Effective hole mass, Debye temperature, Young's modulus and effective electron mass across crystals that contain selenium

The rows hold 8 crystals that contain selenium. Their effective hole mass, Debye temperature, Young's modulus and effective electron mass are calculated values, obtained with N12 in VASP 6.6.1.

| crystal | structure | hole mass (mₑ) | elastic Debye temperature (K) | Young's modulus (GPa) | electron mass (mₑ) |
|---|---|---|---|---|---|
| Ca2InAgSe4 | I-42m | 3.92 | 119 | 14.4 | 0.22 |
| CaMgInAgSe4 | I-4 | 0.66 | 171 | 29.2 | 0.18 |
| Mg2InAgSe4 | I-42m | 0.38 | 207 | 42.1 | 0.14 |
| AlCd2AuSe4 | I-42m | 0.16 | 188 | 45.8 | 0.05 |
| LiAlCd2Se4 | I-42m | 0.39 | 220 | 46.4 | 0.17 |
| AlCd2AgSe4 | I-42m | 0.35 | 206 | 48.1 | 0.10 |
| LiGaSe2 | I-42d | 0.47 | 247 | 48.7 | 0.25 |
| LiGa2AgSe4 | I-4 | 0.41 | 227 | 50.2 | 0.15 |

No crystal in the table exceeds LiGa2AgSe4 in Young's modulus, at 50.2 GPa. None falls below Ca2InAgSe4, at 14.4 GPa. Sort the rows by Debye temperature, and the Young's modulus mostly rises along with it. One exception is Mg2InAgSe4. Its Debye temperature is higher than that of AlCd2AuSe4, 207 K against 188 K. Yet its Young's modulus is lower, 42.1 GPa against 45.8 GPa.